## Calculated surface energy and mean nearest-neighbour distance of films that contain aluminium

Here we compare 9 films that contain aluminium. For each, the table gives the surface energy and mean nearest-neighbour distance. These were calculated with AM05, using SIESTA.

| crystal | crystal structure | film | surface energy (J/m²) | mean nearest-neighbour distance (Å) |
|---|---|---|---|---|
| Zr3Al(0001) | P6_3/mmc | 10.0 Å | 2.0 | 2.970 |
| Al2CuAg2(001) | Immm | 20.4 Å | 1.5 | 2.661 |
| AlRu(110) | CsCl type | 6.3 Å | 2.6 | 2.556 |
| Y2AlNi2(100) | Immm | 6.2 Å | 1.7 | 2.538 |
| ZnAl4Cu(100) | I422 | 6.2 Å | 1.3 | 2.511 |
| Al3Ni2(0001) | R-3m | 9.9 Å | 1.3 | 2.490 |
| AlCoRh(11-20) | P3m1 | 6.7 Å | 2.4 | 2.429 |
| AlP(10-10) | wurtzite | 6.7 Å | 0.8 | 2.322 |
| AlN(11-20) | wurtzite | 6.3 Å | 2.5 | 1.833 |

The range of the mean nearest-neighbour distance runs from 1.833 Å for AlN(11-20) to 2.970 Å for Zr3Al(0001). There is no clear tendency linking the surface energy to the mean nearest-neighbour distance here.